Films that contain sulfur: calculated ionisation energy, minimum direct gap and electron affinity

In this example we computed the ionisation energy, minimum direct gap and electron affinity of 16 films that contain sulfur. Every calculation used PBEsol and was run in Quantum ESPRESSO.

```
crystal           crystal structure                   film  ionisation energy (eV)  minimum direct gap (eV)  electron affinity (eV)
MgZnSeS(11-20)                 P3m1                  4.0 Å                    6.40                     3.12                   3.280
LiYS2(11-20)                   R-3m                  3.9 Å                    5.67                     3.04                   2.652
ZnS(110)                zinc blende                  3.8 Å                    6.08                     2.83                   3.253
Zn4SeS3(010)                     Cm                  9.6 Å                    6.02                     2.41                   3.605
LiScS2(11-20)                 P-6m2                  4.3 Å                    5.56                     2.17                   3.576
Ag2S(100)                      Cmcm                  9.3 Å                    5.61                     1.62                   4.208
Zn2HgSeS2(100)                 Imm2                  5.9 Å                    5.72                     1.61                   4.108
Hf3S2O4(100)                      –  8 Å, S at the surface                    6.59                     1.54                   5.054
CaMgS2(11-20)                  R-3m                  5.7 Å                    4.31                     1.48                   2.831
Zn5TeSeS3(100)                 Imm2                  5.9 Å                    5.11                     1.46                   3.761
SnS2(001)                     Fd-3m                 10.4 Å                    5.99                     0.86                   5.131
CdPb2SeS2(10-10)              P-3m1                 10.7 Å                    4.97                     0.80                   4.404
Hg4TeSeS2(010)                   Cm                  6.5 Å                    5.30                     0.75                   4.545
AlAuS3(010)                      Cc                 11.3 Å                    6.09                     0.73                   5.399
Ge4SnTe4S(11-20)                R3m                  8.4 Å                    4.70                     0.70                   4.074
Na2CdSnS4(001)                I-42m                  9.9 Å                    6.13                     0.42                   5.702
```

As a rule, a larger electron affinity went along with a smaller minimum direct gap in this table. The rule was a tendency, and it had exceptions. The trend did not hold for every pair. Hf3S2O4(100) had the larger electron affinity (5.054 eV against 4.074 eV), yet its minimum direct gap (1.54 eV) was larger than that of Ge4SnTe4S(11-20) (0.70 eV).